**Density, mean nearest-neighbour distance and formation energy of crystals that contain tellurium**

Using VASP with rev-vdW-DF2, we computed the density, mean nearest-neighbour distance and formation energy of 13 crystals that contain tellurium. The table gives the values. Unlike the other columns, the mean atomic mass followed directly from the formula.

| crystal | structure | mean atomic mass (u) | density (g/cm³) | mean nearest-neighbour distance (Å) | formation energy (eV/atom) |
|---|---|---|---|---|---|
| Na2Ga2TeSe3 | P3m1 | 69 | 4.02 | 2.70 | -0.203 |
| Te2S | Fmm2 | 96 | 5.21 | 2.49 | 0.132 |
| Ge2Sn2TeSe4S3 | P3m1 | 77 | 5.37 | 2.63 | -0.223 |
| BeGeTeC | R3m | 55 | 5.48 | 2.03 | 0.641 |
| Zr2Te3Se | P3m1 | 107 | 6.10 | 2.85 | -0.889 |
| Zr4Te6SeS | Pm | 103 | 6.12 | 2.77 | -0.944 |
| Hf2TeSeS2 | Cm | 105 | 6.89 | 2.62 | -1.389 |
| HgPbTe2 | P3m1 | 166 | 7.15 | 2.92 | -0.057 |
| SnBi2Te2Se2 | R3m | 136 | 7.23 | 2.98 | -0.309 |
| WMoTeSeS2 | P3m1 | 92 | 7.55 | 2.49 | -0.664 |
| TaNbTe3Se | P3m1 | 123 | 7.91 | 2.74 | -0.470 |
| W3MoTe2Se6 | Pm | 115 | 8.70 | 2.58 | -0.452 |
| Re4Te6SeS | P3m1 | 135 | 9.40 | 2.63 | 0.133 |

There was a general trend in the table for the density to be higher when the mean atomic mass was higher. The trend did not hold for Zr2Te3Se and WMoTeSeS2: Zr2Te3Se had the higher mean atomic mass (107 u, against 92 u for WMoTeSeS2), but its density, 6.10 g/cm³, was lower than that of WMoTeSeS2, 7.55 g/cm³. Zr2Te3Se came out less dense than WMoTeSeS2 despite its heavier atoms. The reason was its larger volume per atom, 29.228 Å³ compared with 20.171 Å³.